Results for crystals of space group I4/mmm: maximum zone-centre phonon frequency without LO shift and density

This brief records the maximum zone-centre phonon frequency without LO shift and density calculated for 19 crystals of space group I4/mmm. All values came from SevenNet-l3i5 calculations run in SevenNet.

```
crystal        max. phonon at Γ, no LO shift (cm⁻¹)  density (g/cm³)
WGe2                                         261.96             11.8
TaGe2                                        212.35             10.8
Ca3Zr2O7                                     732.19              3.9
AgRe4                                        176.32             18.0
YSc2N3                                       600.81              4.8
LiLaTi4Pb2O12                                816.72              6.4
In2TeO2                                      469.85              7.4
CdSn4S5                                      229.35              5.1
Cd4CCl4                                      411.87              5.5
ZrPb3                                         88.01             10.8
WMoO6                                        972.56              5.4
YSc2GaN4                                     509.79              5.2
Ca2HfO4                                      641.86              5.3
CoCu2                                        307.89              8.9
Ba3Zr2Te7                                    186.28              5.5
Ta3NbIr4                                     168.62             18.0
Zr2N2O                                       726.89              4.1
Zr4TaC5                                      588.24              7.9
Hf2Au                                        146.90             14.9
```

In general, the density was lower where the maximum zone-centre phonon frequency without LO shift was higher. LiLaTi4Pb2O12 (maximum zone-centre phonon frequency without LO shift 816.72 cm⁻¹, density 6.4 g/cm³) and CdSn4S5 (maximum zone-centre phonon frequency without LO shift 229.35 cm⁻¹, density 5.1 g/cm³) did not fit: the crystal with the higher maximum zone-centre phonon frequency without LO shift had the higher density.